## Calculated effective hole mass, effective electron mass and band gap of crystals that contain tellurium

Below are 8 crystals that contain tellurium, each with its effective hole mass, effective electron mass and band gap as calculated with PBEsol in CP2K. All calculations use structures relaxed beforehand with r2SCAN.

```
crystal	structure	hole mass (mₑ)	electron mass (mₑ)	band gap (eV)
SrPtTeO6	P312	2.890	2.304	2.2
Cs2TeICl5	I4mm	1.839	0.566	2.2
Pb2TeO5	C2/m	1.328	0.553	1.5
CaTeO4	Cmcm	2.835	0.476	2.5
Cs2TeI3Cl3	Fmm2	0.828	0.438	1.6
Zn4TeSe2S	Cm	0.247	0.098	0.7
Zn2CdTe3	Cmc2_1	0.177	0.065	0.8
MgCd6Te6Se	Cm	0.155	0.060	0.6
```

The largest band gap belongs to CaTeO4 (2.5 eV), the smallest to MgCd6Te6Se (0.6 eV). A larger effective hole mass tends to go with a larger band gap in this table. The tendency does not hold between SrPtTeO6 and CaTeO4: the effective hole mass is 2.890 mₑ for SrPtTeO6 and 2.835 mₑ for CaTeO4, but the band gap is 2.2 eV for SrPtTeO6 and 2.5 eV for CaTeO4, so SrPtTeO6 has the smaller band gap. For the 3 crystals that contain oxygen, the mean band gap comes to 2.1 eV. The remaining crystals average 1.2 eV.